**Elastic constant C12 and elastic constant C33 across crystals of two elements**

Here we have 11 crystals of two elements, and for each one the elastic constant C12 and elastic constant C33 were calculated with HSE06, using the unnamed code.

\begin{tabular}{lrr}
\hline
crystal & C12 (GPa) & C33 (GPa) \\
\hline
Pt4Mo (I4/m) & 211.57 & 422.1 \\
VN (WC type) & 229.78 & 1054.6 \\
In2Rh (P4/mmm) & 38.46 & 225.1 \\
RuGe2 (I4/mcm) & 125.58 & 325.7 \\
AuSi (NiAs type) & 111.85 & 227.7 \\
Ru3Ge (P6\_3/mmc) & 299.65 & 497.4 \\
Y2C (R-3m) & 44.72 & 117.6 \\
Cr2Al (I4/mmm) & 109.67 & 308.8 \\
Al5Mo (R32) & 54.67 & 296.4 \\
CO2 (I-42d) & -24.48 & 341.5 \\
NbO2 (I4\_1/a) & 108.38 & 410.4 \\
\hline
\end{tabular}

Of all the crystals here, the elastic constant C12 is highest for Ru3Ge (299.65 GPa) and lowest for CO2 (−24.48 GPa). Looking across the table, a higher elastic constant C33 tends to come with a higher elastic constant C12. An exception is CO2: its elastic constant C33 is higher than that of AuSi (341.5 GPa against 227.7 GPa), yet its elastic constant C12 is lower (−24.48 GPa against 111.85 GPa). We see the same kind of exception again with NbO2 and RuGe2. Here NbO2 has the higher elastic constant C33, 410.4 GPa against 325.7 GPa for RuGe2, so you might expect its elastic constant C12 to follow, but the elastic constant C12 of NbO2 is lower, at 108.38 GPa compared with 125.58 GPa.